## Crystals that contain lead: band gaps

For this table we took 8 crystals that contain lead and ran HSE06@PBE calculations in GPAW 26.7.0 to get their band gaps. The geometries came from an earlier relaxation with LDA. Mean atomic mass was taken straight from the formula rather than from the calculations.

| crystal | structure | mean atomic mass (u) | band gap (eV) |
|---|---|---|---|
| BaZr2PbO6 | Amm2 | 62 | 5.2 |
| SnPbO3 | cubic perovskite | 75 | 3.4 |
| Hg4PbSe5 | Imm2 | 140 | 1.0 |
| Mg2HfPbO6 | Amm2 | 53 | 2.3 |
| ZrPbS3 | Pnma | 79 | 1.9 |
| CdPbSe2 | P3m1 | 119 | 1.3 |
| SiPbF6 | R-3 | 44 | 7.2 |
| CdPbS2 | P3m1 | 96 | 1.7 |

SiPbF6 stood out with the largest band gap of the set, 7.2 eV, and Hg4PbSe5 with the smallest band gap, 1.0 eV. We saw band gap run against mean atomic mass in the main, so that a higher mean atomic mass usually went with a smaller band gap. Take BaZr2PbO6 and Mg2HfPbO6. BaZr2PbO6 had a higher mean atomic mass (62 u vs. 53 u) but a larger band gap (5.2 eV vs. 2.3 eV), which went against the trend.